For 17 crystals that contain nickel, the mean nearest-neighbour distance and Fermi velocity were calculated with PBE using Quantum ESPRESSO, and the table gives the results.

```
crystal,mean nearest-neighbour distance (Å),mean Fermi velocity (×10⁵ m/s)
NiCuAgSn (F-43m),2.71,8.02
NiCu2Hg (P4/mmm),2.67,5.16
CoNiPt2 (Pmmm),2.65,3.11
CoNiMo2 (Pmmm),2.62,3.30
NiMo (CsCl type),2.59,3.21
TiAlNiRu (P4mm),2.58,3.84
NiCu2Pt (C2/m),2.56,4.61
TiAlNi2 (Heusler),2.55,3.03
NiPd (Pmmn),2.55,2.23
Fe3Ni (Cu3Au type),2.55,2.68
AlNiCuRu (F-43m),2.55,1.94
CoNiPt2 (Pmm2),2.54,2.84
FeCoNi2 (Pmm2),2.48,2.64
Fe2Ni (antifluorite),2.38,2.61
CoNiSiGe (Pmm2),2.37,3.15
CdNiS2 (R3m),2.32,3.03
Ni2H (R-3m),1.83,2.13
```

Crystals with a higher Fermi velocity mostly have a larger mean nearest-neighbour distance as well. Compare CdNiS2 with AlNiCuRu: the Fermi velocity is 3.03 ×10⁵ m/s against 1.94 ×10⁵ m/s, while the mean nearest-neighbour distance is 2.32 Å against 2.55 Å, so CdNiS2 has the smaller mean nearest-neighbour distance despite the higher Fermi velocity.